**Computed volume per atom, band gap and density for a set of crystals of space group C2 that contain phosphorus**

For 10 crystals of space group C2 that contain phosphorus, the volume per atom, band gap and density were calculated with PBEsol in Quantum ESPRESSO. The values are given below. Mean atomic masses are taken from the formulas, not from the calculations.

```
crystal       volume per atom (Å³)  band gap (eV)  density (g/cm³)  mean atomic mass (u)
Ta2AsPO10                    13.27           3.67             5.61                 44.84
BPS2O2                       14.94           2.61             2.55                 22.98
AlGaP2O8                     14.47           4.93             2.74                 23.89
Ga2In4As5P                   25.79           0.00             5.39                 83.69
Al3As2PO12                   13.65           4.15             3.07                 25.21
In5As3P2                     27.03           0.00             5.29                 86.08
Al2GaIn2P5                   22.13           1.57             3.81                 50.82
AlIn4SbAs2P2                 26.86           0.33             5.07                 81.98
Ga3As2PO12                   13.48           3.37             3.98                 32.33
Cd4P6ICl                     22.72           1.07             4.86                 66.49
```

The band gap and the volume per atom tend to move in opposite directions. Against the tendency, the volume per atom of AlGaP2O8 is larger than that of Ta2AsPO10 (14.47 Å³ against 13.27 Å³), although AlGaP2O8 has the larger band gap (4.93 eV against 3.67 eV). In5As3P2 has the largest volume per atom (27.03 Å³) and Ta2AsPO10 the smallest volume per atom (13.27 Å³).